# Crystals of four elements, density of states near the Fermi level and formation energy

For 16 crystals of four elements, we calculated the density of states near the Fermi level and formation energy with PBE, using VASP. The results are collected in the following table. The column with the mean atomic mass needs no calculation, since the formula alone determines it.

| crystal | structure | DOS within 0.2 eV of the Fermi level (states/eV per atom) | mean atomic mass (u) | formation energy (eV/atom) |
|---|---|---|---|---|
| Si3Ge2Sn2C3 | R3m | 0.117 | 50.30 | 0.4736 |
| Sr2ZrCN4 | C2/m | 0.447 | 41.81 | 0.3117 |
| MgSnTeC | R3m | 0.176 | 70.66 | 0.2911 |
| Ti2TaAlW4 | P4/mmm | 1.203 | 129.88 | 0.0857 |
| CoRuMo2Si2 | Pmmm | 0.673 | 68.01 | -0.0213 |
| V3Zn3Ga2N2 | P-4m2 | 0.714 | 51.64 | -0.1043 |
| GaAgTeSe | P4/mmm | 0.435 | 96.04 | -0.1627 |
| Cu2AuPdSn2 | I4mm | 0.313 | 111.32 | -0.1813 |
| Y4MgScIr2 | R-3m | 0.810 | 101.17 | -0.3578 |
| Ca2SnPb3Sb2 | P-4m2 | 0.567 | 133.00 | -0.3663 |
| Lu2Al2InAs | Amm2 | 0.304 | 98.94 | -0.4866 |
| Zr2Pb2Br3N3 | Pmm2 | 0.420 | 87.86 | -0.5258 |
| Cs2InAuI6 | P4/mmm | 0.119 | 133.90 | -0.9278 |
| ZrHfCoP | Pm | 0.783 | 89.91 | -0.9485 |
| RbRu2BiO6 | P4/mmm | 0.494 | 59.26 | -1.0584 |
| BaFe2PbO6 | P4/mmm | 0.231 | 55.22 | -1.5236 |

Of all crystals here, Si3Ge2Sn2C3 comes out with the lowest density of states near the Fermi level, 0.117 states/eV per atom. At the other end is Ti2TaAlW4, with 1.203 states/eV per atom. For these crystals, the density of states near the Fermi level and the mean atomic mass appear to be unrelated. Si3Ge2Sn2C3 has a density of states near the Fermi level of 0.117 states/eV per atom and Cs2InAuI6 one of 0.119 states/eV per atom, nearly the same. The mean atomic mass, however, comes out as 50.30 u for Si3Ge2Sn2C3 and 133.90 u for Cs2InAuI6.